Films with (110) faces that contain platinum: mean nearest-neighbour distance and surface energy

The data set covers 18 films with (110) faces that contain platinum. For each crystal it gives mean nearest-neighbour distance and surface energy, calculated with EAM using LAMMPS.

<table>
<tr><th>crystal</th><th>crystal structure</th><th>film</th><th>mean nearest-neighbour distance (Å)</th><th>surface energy (J/m²)</th></tr>
<tr><td>FeCoNiPt(110)</td><td>Pmm2</td><td>4.2 Å</td><td>2.49</td><td>2.25</td></tr>
<tr><td>Fe2Co2NiPt(110)</td><td>P4/mmm</td><td>6.1 Å</td><td>2.43</td><td>2.06</td></tr>
<tr><td>Ni3Pt(110)</td><td>P4/mmm</td><td>3.7 Å</td><td>2.51</td><td>2.28</td></tr>
<tr><td>Zr2CuPt(110)</td><td>P4/mmm</td><td>7.0 Å</td><td>2.79</td><td>1.83</td></tr>
<tr><td>Ni2Pt(110)</td><td>I4/mmm</td><td>5.6 Å</td><td>2.49</td><td>2.37</td></tr>
<tr><td>Fe2PdPt(110)</td><td>Pmmm</td><td>4.3 Å</td><td>2.52</td><td>2.02</td></tr>
<tr><td>Fe3Pd2Pt(110)</td><td>P4/mmm</td><td>7.7 Å</td><td>2.58</td><td>2.02</td></tr>
<tr><td>CoNiPt(110)</td><td>I4mm</td><td>5.6 Å</td><td>2.49</td><td>2.41</td></tr>
<tr><td>Cu2AgPt(110)</td><td>Pmm2</td><td>6.6 Å</td><td>2.56</td><td>1.60</td></tr>
<tr><td>Fe2NiPt(110)</td><td>Pmmm</td><td>6.4 Å</td><td>2.49</td><td>2.13</td></tr>
<tr><td>CoNiPdPt(110)</td><td>P4mm</td><td>5.6 Å</td><td>2.56</td><td>2.11</td></tr>
<tr><td>FeNi2Pt(110)</td><td>Imma</td><td>8.5 Å</td><td>2.50</td><td>2.17</td></tr>
<tr><td>FeCo2Pt3(110)</td><td>P4/mmm</td><td>7.5 Å</td><td>2.57</td><td>2.60</td></tr>
<tr><td>Ni2PdPt(110)</td><td>Pmmm</td><td>4.3 Å</td><td>2.53</td><td>2.00</td></tr>
<tr><td>CoPt(110)</td><td>P4/mmm</td><td>7.5 Å</td><td>2.58</td><td>2.55</td></tr>
<tr><td>Pt(110)</td><td>fcc</td><td>4.2 Å</td><td>2.47</td><td>1.71</td></tr>
<tr><td>AuPt(110)</td><td>P4/mmm</td><td>10.1 Å</td><td>2.73</td><td>1.46</td></tr>
<tr><td>CoNiPt2(110)</td><td>Pmmm</td><td>8.6 Å</td><td>2.56</td><td>2.39</td></tr>
</table>

The mean nearest-neighbour distance ranges from 2.43 Å for Fe2Co2NiPt(110) to 2.79 Å for Zr2CuPt(110). No clear trend links surface energy and mean nearest-neighbour distance in these data.